### Crystals of three elements compared by volume per atom, formation energy and density

This table collects 14 crystals of three elements together with their volume per atom, formation energy and density. The values come from calculations with PBEsol, run in the unnamed plane-wave code. You do not need a calculation for the mean atomic mass: it comes straight from the formula.

| crystal | structure | volume per atom (Å³) | mean atomic mass (u) | formation energy (eV/atom) | density (g/cm³) |
|---|---|---|---|---|---|
| LiAlSi | P4/nmm | 17.439 | 20.7 | -0.1500 | 2.0 |
| Si5GeSn2 | P3m1 | 23.634 | 56.3 | 0.1286 | 4.0 |
| Sc2GaC | P6_3/mmc | 16.799 | 42.9 | -0.5662 | 4.2 |
| Ba3B2N4 | P2_12_12_1 | 18.716 | 54.4 | -1.0857 | 4.8 |
| Zr2S3O | Pmc2_1 | 15.529 | 49.1 | -1.9931 | 5.3 |
| NiRu3Si8 | Pm-3m | 14.317 | 48.9 | -0.3777 | 5.7 |
| Cd2PbSe3 | P3m1 | 31.231 | 111.5 | -0.4499 | 5.9 |
| TiMnB | Fmmm | 10.002 | 37.9 | -0.5026 | 6.3 |
| Cd4TeS3 | R-3m | 21.386 | 84.2 | -0.4587 | 6.5 |
| CaCuBi | half-Heusler | 23.711 | 104.2 | -0.4941 | 7.3 |
| Cd4PbSe5 | C2/m | 23.346 | 105.2 | -0.4994 | 7.5 |
| Ni3AgN | Pm-3m | 10.701 | 59.6 | -0.0450 | 9.2 |
| La3Au3As4 | I-43d | 22.902 | 130.7 | -0.9433 | 9.5 |
| PdRuSi | Amm2 | 13.667 | 78.5 | -0.4690 | 9.5 |

As a general tendency, the density is higher where the mean atomic mass is higher. Here is one case that does not fit: the mean atomic mass is 56.3 u for Si5GeSn2 and 37.9 u for TiMnB, while the density is 4.0 g/cm³ for Si5GeSn2 and 6.3 g/cm³ for TiMnB, so Si5GeSn2 has the lower density of the two. You might expect the crystal with heavier atoms to be denser. For Si5GeSn2 and TiMnB it goes the other way, because the atoms of Si5GeSn2 take up more room (23.634 Å³ against 10.002 Å³). Density is simply mean atomic mass divided by volume per atom, so the volume wins here. A further exception shows up when we compare Cd2PbSe3 with Ni3AgN. Even though Cd2PbSe3 has the higher mean atomic mass of the two (111.5 u versus 59.6 u), the density of Cd2PbSe3 is lower, with 5.9 g/cm³ while Ni3AgN reaches 9.2 g/cm³. Cd2PbSe3 has the heavier atoms but also the larger volume per atom, 31.231 Å³ compared with 10.701 Å³ for Ni3AgN. The extra room explains why Cd2PbSe3 ends up the less dense of the two.